Here are the formation energy, density of states near the Fermi level, lattice parameter a and density for 6 crystals of space group Pm-3m that contain boron. All values were calculated with r2SCAN, using the unnamed plane-wave code.

| crystal | formation energy (eV/atom) | DOS within 0.2 eV of the Fermi level (states/eV per atom) | a (Å) | density (g/cm³) |
|---|---|---|---|---|
| LaB6 | -0.629 | 0.13 | 4.152 | 4.73 |
| Ti4BN3 | -1.637 | 0.34 | 4.289 | 5.14 |
| Zr4BN3 | -1.672 | 0.30 | 4.656 | 6.87 |
| TaNb3B4 | -0.689 | 0.21 | 4.602 | 8.57 |
| YB6 | -0.469 | 0.12 | 4.089 | 3.74 |
| Ti3AlB | -0.452 | 0.55 | 4.257 | 3.91 |

The lowest formation energy belongs to Zr4BN3, at -1.672 eV/atom. The highest belongs to Ti3AlB, at -0.452 eV/atom. Crystals with a larger lattice parameter a mostly have a lower formation energy. TaNb3B4 and Ti4BN3 go against this. The lattice parameter a of TaNb3B4 is larger (4.602 Å against 4.289 Å), but its formation energy is higher than that of Ti4BN3 (-0.689 eV/atom against -1.637 eV/atom).